## Band gap and effective electron mass across crystals that contain gallium

For 15 crystals that contain gallium, the band gap and effective electron mass were calculated with PBE using GPAW 26.7.0, and the results are collected below. Each crystal structure had first been relaxed with PBEsol, and these calculations build on that. The column for the mean atomic mass is taken from the formula rather than from the calculations.

```
crystal        structure  band gap (eV)  electron mass (mₑ)  mean atomic mass (u)
Al3Ga2InAs4P2         P1            1.0                0.10                 58.07
LiGa2AgS4          I-42m            1.6                0.24                 47.81
Al2Ga2SbAs2P          Cm            0.6                0.10                 62.00
LuScGa2O6          P-3m1            2.6                0.35                 45.54
AlGaIn2N4             Cm            0.7                0.11                 47.80
Al2Ga2Bi2S9         Pbam            1.3                0.21                 59.99
Ga4SeS3               Pm            1.7                0.37                 56.76
AlGa4InAs2P4          Cm            1.3                0.10                 57.87
ScAl2GaO6             Cm            3.8                0.40                 26.46
AlGa2In2N5          Imm2            1.0                0.13                 46.61
LuGaO3               R3c            3.5                0.37                 58.54
Ga3B3AsN5             Cm            0.7                0.41                 32.21
YAlGa2O6              R3            3.3                0.34                 35.13
Ga2InAs2P           Imm2            0.4                0.04                 72.51
AlGa2N3               Cc            2.6                0.22                 34.74
```

The band gap mostly rises along with the effective electron mass. Ga3B3AsN5 and AlGa2N3 go against this: Ga3B3AsN5 has an effective electron mass of 0.41 mₑ and AlGa2N3 one of 0.22 mₑ, but the band gap is 0.7 eV for Ga3B3AsN5 and 2.6 eV for AlGa2N3, so that of Ga3B3AsN5 is smaller. The 5 crystals that contain indium have a mean effective electron mass of 0.10 mₑ, the others one of 0.30 mₑ.